The unnamed code was used to calculate lattice parameter c and density of states near the Fermi level at the HISS level for 6 crystals of space group I4/mmm that contain vanadium, and the table reports the values obtained.

| crystal | c (Å) | DOS within 0.2 eV of the Fermi level (states/eV per atom) |
|---|---|---|
| Nb2V | 9.797 | 1.2 |
| Ta2V | 9.796 | 1.1 |
| V2W | 9.065 | 0.9 |
| VW2 | 9.258 | 0.4 |
| VMo2 | 9.190 | 0.4 |
| Nb2VCN2 | 13.384 | 0.3 |

The values of density of states near the Fermi level and lattice parameter c in the table are not related in a clear way.